**Table of ionisation energy and band gap for films that contain indium**

The table lists the ionisation energy and band gap of 8 films that contain indium, calculated with SCAN in VASP 6.6.1. Geometries were relaxed with r2SCAN in a preceding step.

| crystal | crystal structure | film | ionisation energy (eV) | band gap (eV) |
|---|---|---|---|---|
| InN(10-10) | wurtzite | 12.3 Å | 5.273 | 0.3 |
| AlIn2AsP2(010) | Cm | 4.1 Å | 5.717 | 2.1 |
| InAgS2(010) | Pna2_1 | 8.2 Å | 6.103 | 1.6 |
| Sc2InN3(10-10) | P-3m1 | 8.4 Å | 3.762 | 0.4 |
| Ga2InAs3(010) | Imm2 | 12.5 Å | 5.072 | 1.0 |
| In2AsP(11-20) | R3m | 4.2 Å | 5.438 | 1.9 |
| Al2InSb3(11-20) | P3m1 | 8.9 Å | 4.967 | 1.0 |
| InAlSb2(11-20) | P3m1 | 4.5 Å | 5.373 | 1.6 |

The ionisation energy tends to be higher where the band gap is larger. Al2InSb3(11-20) runs against this: its band gap is larger than that of InN(10-10) (1.0 eV against 0.3 eV), but its ionisation energy is lower (4.967 eV against 5.273 eV). AlIn2AsP2(010) has the largest band gap in the table (2.1 eV), and InN(10-10) has the smallest (0.3 eV). The band gap averages 1.7 eV over the 3 crystals that contain arsenic and 1.0 eV over all others.